Crystals of three elements: densities of states near the Fermi level

For 7 crystals of three elements, LDA calculations in FLEUR yield the densities of states near the Fermi level shown in the table. These calculations use structures previously relaxed with PBEsol. Unlike the other columns, the mean atomic mass follows from the formula rather than from the calculations.

```
crystal,structure,mean atomic mass (u),DOS within 0.2 eV of the Fermi level (states/eV per atom)
NbAlRu2,Heusler,80.5,0.09
CdSn2As2,R-3m,99.9,0.28
Ag4AsH,R-3m,84.6,0.35
HfTiN,Cmmm,80.1,0.46
Cu3AsP,Pmm2,59.3,0.49
AuRhBi4,I422,189.3,0.53
Ni3Ag3Sn2,Pmm2,92.1,0.60
```

Ni3Ag3Sn2 has the highest density of states near the Fermi level in the table, at 0.60 states/eV per atom, and NbAlRu2 the lowest, at 0.09 states/eV per atom. The table shows no clear relation between the density of states near the Fermi level and the mean atomic mass.